This table contains calculated values of the gap between filled and empty levels and maximum atomic spin moment for 7 point defects in crystals that contain oxygen. The calculations were made with DD-r2SCANH in VASP 6.6.1. Relaxation of the crystal structures had been carried out with r2SCAN in advance.

```
crystal   crystal structure                       defect  gap between filled and empty levels (eV)  max. spin moment of an atom (μB)
InGaZnO4                R3m   Hg-doped, cell of 28 atoms                                       0.0                             0.173
ZrGeO4               I4_1/a   In-doped, cell of 24 atoms                                       0.0                             0.177
KBi2SbO6                 R3  K vacancy, cell of 39 atoms                                       1.7                             0.182
InBiO3                  R3c   Ge-doped, cell of 40 atoms                                       2.6                             0.378
Ba3V2O8                R-3m   Zr-doped, cell of 26 atoms                                       3.1                             0.426
RhBO3                  R-3c   Ru-doped, cell of 40 atoms                                       2.0                             0.853
SnO2               P4_2/mnm   Mo-doped, cell of 24 atoms                                       2.0                             1.718
```

A tendency is seen for the maximum atomic spin moment to be larger in crystals whose gap between filled and empty levels is larger. This does not hold for Zr-doped Ba3V2O8 and Mo-doped SnO2. The gap between filled and empty levels of Zr-doped Ba3V2O8 is larger, 3.1 eV against 2.0 eV, while its maximum atomic spin moment is smaller, 0.426 μB against 1.718 μB. Among the crystals listed, the maximum atomic spin moment is largest for Mo-doped SnO2 at 1.718 μB and smallest for Hg-doped InGaZnO4 at 0.173 μB.